**Crystals of space group F-43m that contain gold: elastic constant C44, elastic constant C12 and density**

Calculations with PET-OMat-S in UPET gave the elastic constant C44, elastic constant C12 and density of 8 crystals of space group F-43m that contain gold, which are collected in the table. The column for mean atomic mass is obtained from the formula of each crystal and not from the calculations.

```
crystal   C44 (GPa)  C12 (GPa)  mean atomic mass (u)  density (g/cm³)
LiMgAuPd      43.57         85                    84            8.529
AlNiCuAu      72.18        156                    87           10.523
YScGaAu       12.38         67                   100            7.682
MnInNiAu      43.60        116                   106           10.999
Ni2AuSn       40.93        153                   108           11.861
ErScGaAu      23.64         70                   120            9.352
Ag2AuBi       10.83         78                   155           12.164
LaGdAu4        7.10         79                   181           13.425
```

The data indicate that a lower elastic constant C44 is usually found alongside a higher mean atomic mass. Against the tendency, Ni2AuSn shows a higher mean atomic mass than YScGaAu (108 u against 100 u) together with a higher elastic constant C44 (40.93 GPa against 12.38 GPa). Of all entries, AlNiCuAu has the highest elastic constant C44 (72.18 GPa) and LaGdAu4 the lowest (7.10 GPa).